In this experiment the change in volume per atom and maximum atomic spin moment of 8 point defects in crystals that contain iron were computed with PBEsol, and VASP was used for all runs. The table collects the results.

| crystal | crystal structure | defect | change in volume (%) | max. spin moment of an atom (μB) |
|---|---|---|---|---|
| Li2MnFeO4 | Pmm2 | 12.5% Mg | 5.48 | 3.697 |
| FeBO3 | R-3c | In-doped, cell of 40 atoms | 2.80 | 3.901 |
| FeCoNiPt | Pmmm | 25% Pd | 2.51 | 2.879 |
| AlFe3 | Fm-3m | In-doped, cell of 32 atoms | 1.92 | 2.370 |
| FeNi6Pt | Fm-3m | Au-doped, cell of 32 atoms | 0.44 | 2.953 |
| Fe6CoPt | P4/mmm | 8.33% Mn | 0.09 | 2.651 |
| TaFe2 | cubic Laves | Nb-doped, cell of 24 atoms | −0.10 | 1.324 |
| FeNi2 | I4/mmm | 20% Co | −0.43 | 2.578 |

As a rule, where the maximum atomic spin moment is larger, the change in volume per atom is larger too. Fe6CoPt with 8.33% Mn and In-doped AlFe3 go against this tendency: Fe6CoPt with 8.33% Mn has the larger maximum atomic spin moment (2.651 μB against 2.370 μB), yet its change in volume per atom is smaller, 0.09 % against 1.92 %.